Calculated bulk modulus, minimum optical phonon frequency and longitudinal speed of sound of crystals that contain germanium

Here we have calculated the bulk modulus, minimum optical phonon frequency and longitudinal speed of sound for 12 crystals that contain germanium, using PBE as the method and GPAW as the program, and collected the results in a table.

\begin{tabular}{lrrrr}
\hline
crystal & structure & bulk modulus (GPa) & min. optical phonon at Γ (cm⁻¹) & longitudinal speed of sound (km/s) \\
\hline
WSiGe & I4mm & 196 & 178.2 & 6.1 \\
Ru2SiGe & Heusler & 232 & 176.0 & 6.1 \\
HfGeO4 & Cmmm & 213 & 134.1 & 6.9 \\
WMoSi2Ge2 & P4mm & 189 & 132.5 & 6.6 \\
Ru2SiGe & P2\_1 & 189 & 131.0 & 5.8 \\
TiTaGe2 & Amm2 & 144 & 93.5 & 4.7 \\
SiGe & wurtzite & 75 & 71.1 & 6.2 \\
GeSnTeS & Cm & 28 & 63.5 & 3.2 \\
GeSnS2 & R3m & 36 & 59.5 & 3.7 \\
Cu2GeO2 & C2/c & 58 & 33.8 & 4.0 \\
Ge3Pb & Cmcm & 45 & 30.3 & 3.6 \\
Ge2SeS & R-3m & 62 & -103.9 & 5.0 \\
\hline
\end{tabular}

There is a clear trend between the bulk modulus and the minimum optical phonon frequency. On the whole, the crystals with a higher bulk modulus also show a higher minimum optical phonon frequency. Not every pair follows the trend, however. Ge2SeS has a higher bulk modulus than GeSnTeS, with 62 GPa compared with 28 GPa, but its minimum optical phonon frequency of -103.9 cm⁻¹ is lower than the 63.5 cm⁻¹ of GeSnTeS. Of all the crystals listed, WSiGe has the highest minimum optical phonon frequency (178.2 cm⁻¹) and Ge2SeS the lowest (-103.9 cm⁻¹).

In this table a negative phonon frequency should be read as an imaginary one. When a structure has an imaginary frequency, it is not stable in this form.